The mean nearest-neighbour distance and minimum direct gap of crystals of space group P3m1 from calculation

I calculated the mean nearest-neighbour distance and minimum direct gap of 10 crystals of space group P3m1 with PBE, using CP2K 2026.2, and collect the results in the table below.

| crystal | mean nearest-neighbour distance (Å) | minimum direct gap (eV) |
|---|---|---|
| Ga3InN4 | 1.993 | 0.5 |
| CdGePN | 2.081 | 0.3 |
| ZnSnO2 | 2.114 | 0.7 |
| CaTiSeO2 | 2.168 | 1.4 |
| AlGa7P8 | 2.385 | 1.3 |
| Zn3Cd2HgS6 | 2.429 | 0.7 |
| SiGe3 | 2.452 | 0.1 |
| BaHfS3 | 2.678 | 1.7 |
| Cd7HgSe8 | 2.694 | 0.2 |
| TiZnBi2 | 2.798 | 0.8 |

The calculated mean nearest-neighbour distance is smallest for Ga3InN4, with 1.993 Å, and largest for TiZnBi2, with 2.798 Å. The mean nearest-neighbour distance and the minimum direct gap show no consistent relation across these crystals. Although the mean nearest-neighbour distance is almost equal for BaHfS3 (2.678 Å) and Cd7HgSe8 (2.694 Å), the minimum direct gap is 1.7 eV for the former and 0.2 eV for the latter.